Table of Poisson's ratio and bulk modulus: crystals that contain copper

Using SevenNet at the SevenNet-l3i5+D3(BJ) level, I obtained the Poisson's ratio and bulk modulus of 10 crystals that contain copper, as listed below.

| crystal | structure | Poisson's ratio | bulk modulus (GPa) |
|---|---|---|---|
| ZnCu2SnSeS3 | C2 | 0.368 | 71.1 |
| CeCuSiH | P-3m1 | 0.322 | 110.4 |
| Ga2InCuO4 | P-6m2 | 0.315 | 121.5 |
| GaInCu2O4 | P-3m1 | 0.364 | 148.2 |
| AlInCu2O4 | P-3m1 | 0.355 | 151.2 |
| ScGaCu2O4 | P-3m1 | 0.363 | 154.8 |
| ScAlCu2O4 | C2/m | 0.345 | 155.7 |
| AlInCu2O4 | Imm2 | 0.350 | 157.7 |
| ScAlCu2O4 | P2/m | 0.346 | 158.7 |
| TaCuO3 | R-3c | 0.388 | 220.2 |

The bulk modulus and the Poisson's ratio do not appear to be related in any clear way here. I find the highest bulk modulus for TaCuO3 (220.2 GPa) and the lowest for ZnCu2SnSeS3 (71.1 GPa).

I cannot tell from these calculations whether every crystal here can actually be made. Some of them are known only on paper.